## Results for crystals with the zinc-blende structure: formation energy and mean nearest-neighbour distance

Collected below are the formation energy and mean nearest-neighbour distance of 14 crystals with the zinc-blende structure, obtained from SevenNet-l3i5 calculations carried out with SevenNet. Only the mean atomic mass is independent of the calculations. It is obtained from the formula of each crystal.

```
crystal	formation energy (eV/atom)	mean atomic mass (u)	mean nearest-neighbour distance (Å)
BeTe	-0.3907	68.31	2.45
ZnO	-1.4340	40.69	2.00
CoSi	0.3277	43.51	2.21
PdSe	-0.2696	92.70	2.46
InBi	0.0187	161.90	2.97
BN	-1.2446	12.41	1.57
CuTe	-0.0322	95.57	2.54
ZnS	-0.8187	48.72	2.36
NbP	-0.1395	61.94	2.41
GeSn	0.0071	95.67	2.66
CuF	-0.8155	41.27	2.09
MnSb	0.3887	88.35	2.68
NaS	-0.2131	27.52	2.78
InP	-0.2179	72.90	2.58
```

The largest mean nearest-neighbour distance in the table, 2.97 Å, belongs to InBi, whereas BN has the smallest, 1.57 Å. A higher formation energy generally goes along with a larger mean nearest-neighbour distance in this table. A comparison of CoSi with InP runs the other way. With 0.3277 eV/atom against -0.2179 eV/atom, the formation energy of CoSi is higher, while its mean nearest-neighbour distance, 2.21 Å against 2.58 Å, is smaller.